### Elastic constant C44, transverse speed of sound and elastic constant C13 across crystals of space group P3m1

Here we collect 18 crystals of space group P3m1. For each, the elastic constant C44, transverse speed of sound and elastic constant C13 were calculated with PET-MAD-S 1.6, using UPET 0.3.1.

| crystal | C44 (GPa) | transverse speed of sound (km/s) | C13 (GPa) |
|---|---|---|---|
| CuAgAuSn | 3.9 | 0.557 | 94.08 |
| Cd2AsCl | 6.8 | 1.476 | 17.76 |
| Zn3Hg3Te5Se | 15.4 | 1.600 | 28.93 |
| LiCuBrCl | 7.7 | 1.649 | 26.20 |
| ZnSiBi2 | 16.7 | 1.660 | 20.75 |
| SiSnPb | 19.3 | 1.701 | 35.04 |
| Mg2CdTe2Se | 12.9 | 1.840 | 26.88 |
| TaVN2 | 33.5 | 2.279 | 207.72 |
| VGe2B | 19.8 | 2.359 | 29.64 |
| CuAgIrRu | 52.5 | 2.533 | 87.90 |
| ScIn5N6 | 49.2 | 2.896 | 95.62 |
| AlGa2As2P | 37.6 | 3.118 | 32.32 |
| Li6Mg5Al | 13.0 | 3.296 | 11.47 |
| AlGa4BN6 | 97.5 | 3.781 | 99.70 |
| Al3GaIn2N6 | 74.4 | 4.138 | 101.34 |
| AlGaBN3 | 110.5 | 4.763 | 108.58 |
| NbVCN | 139.7 | 4.903 | 80.87 |
| Al5BP2N4 | 80.9 | 5.571 | 84.44 |

Al5BP2N4 has the highest transverse speed of sound of the table, 5.571 km/s. At the other end is CuAgAuSn, with 0.557 km/s. There is a general tendency for the elastic constant C44 to be higher in crystals whose transverse speed of sound is higher.

Not every pair follows this. Although Li6Mg5Al has a higher transverse speed of sound than TaVN2 (3.296 km/s against 2.279 km/s), its elastic constant C44 is lower (13.0 GPa against 33.5 GPa). For the 7 crystals that contain nitrogen, the mean transverse speed of sound comes to 4.047 km/s. The remaining crystals average 1.981 km/s.